### Crystals that contain indium: effective electron mass, effective hole mass and mean nearest-neighbour distance

What follows is a table of 13 crystals that contain indium. The effective electron mass, effective hole mass and mean nearest-neighbour distance in it were calculated at the LAK level with VASP.

```
crystal            electron mass (mₑ)  hole mass (mₑ)  mean nearest-neighbour distance (Å)
Al2InSb3 (P3m1)                   0.1             0.1                               2.7348
AlInAs2 (P-4m2)                   0.1             0.2                               2.5459
Al2InAs3 (P3m1)                   0.1             0.2                               2.5067
AlIn3N4 (P3m1)                    0.1             0.3                               2.0695
AlGaIn4N6 (P3)                    0.1             0.4                               2.0203
Al3InSbAs3 (Ima2)                 0.1             0.2                               2.5462
AlIn3P4 (Pm)                      0.2             0.3                               2.4822
ScGaIn4N6 (P3)                    0.2             0.5                               2.0850
InBN2 (P3m1)                      0.2             0.4                               1.7178
GaIn2BP4 (Pm)                     0.2             0.3                               2.2466
Y2Sc2InN5 (R-3m)                  0.4             0.5                               2.3490
Sc2AlInO6 (R3)                    0.5             1.7                               1.9937
AlInB2O6 (R-3)                    0.6             2.7                               1.5169
```

As a rough rule, crystals with a larger effective hole mass here tend to have a smaller mean nearest-neighbour distance, though not in every case. Compare Y2Sc2InN5 with AlIn3N4. Although Y2Sc2InN5 has the larger effective hole mass, 0.5 mₑ against 0.3 mₑ, its mean nearest-neighbour distance of 2.3490 Å is larger than that of AlIn3N4, 2.0695 Å. A further case is ScGaIn4N6 against AlGaIn4N6. With 0.5 mₑ against 0.4 mₑ, ScGaIn4N6 has the larger effective hole mass, but its mean nearest-neighbour distance is larger: 2.0850 Å against 2.0203 Å.

Not every crystal in this list can necessarily be made. Calculations of this kind cannot show that, and some of the entries exist only on paper.